Crystals that contain titanium: density, effective hole mass and mean nearest-neighbour distance

I ran revTPSS calculations in VASP for 12 crystals that contain titanium, and the table collects the resulting density, effective hole mass and mean nearest-neighbour distance. I include the mean atomic mass for reference. It depends only on the formula.

```
crystal             structure  density (g/cm³)  hole mass (mₑ)  mean nearest-neighbour distance (Å)  mean atomic mass (u)
TiSi3Ge4                P-43m             3.89             7.2                                 2.44                    53
Ti2GeO6                  C222             2.56             2.3                                 1.78                    29
ZrTi3O8                  Immm             4.48             2.2                                 1.98                    30
ZrTiO4                 I4_1md             4.77             2.1                                 1.98                    34
ZrHf2TiO8               I-42m             7.90             1.5                                 1.98                    52
SrTiO3       cubic perovskite             5.02             1.1                                 2.13                    37
Ti2PdPtSiGe             P-4m2             8.16             0.8                                 2.53                    83
Ti2PdPtSiGe              Pmm2             8.16             0.8                                 2.53                    83
BaTi2PbO6                Amm2             7.00             0.6                                 2.08                    54
SrTi2PbO6              P4/mmm             6.61             0.5                                 2.13                    49
ZrTiPb2O6              P4/mmm             8.02             0.4                                 2.16                    65
PbTiO3       cubic perovskite             8.17             0.4                                 2.14                    61
```

Crystals with a higher density mostly turn out to have a higher mean atomic mass as well. The rule does not hold for SrTiO3 compared with TiSi3Ge4. Its density is higher (5.02 g/cm³ versus 3.89 g/cm³), but its mean atomic mass is lower (37 u versus 53 u). Although the atoms of TiSi3Ge4 are heavier than those of SrTiO3, it ends up less dense. Each atom in TiSi3Ge4 occupies 22.573 Å³, while in SrTiO3 it occupies 12.136 Å³, and with density defined as mean atomic mass over volume per atom, this difference in volume decides the matter. Averaging the density gives 7.45 g/cm³ for the 4 crystals that contain lead and 5.62 g/cm³ for all the others. The highest density in the table belongs to PbTiO3, at 8.17 g/cm³, and the lowest to Ti2GeO6, at 2.56 g/cm³.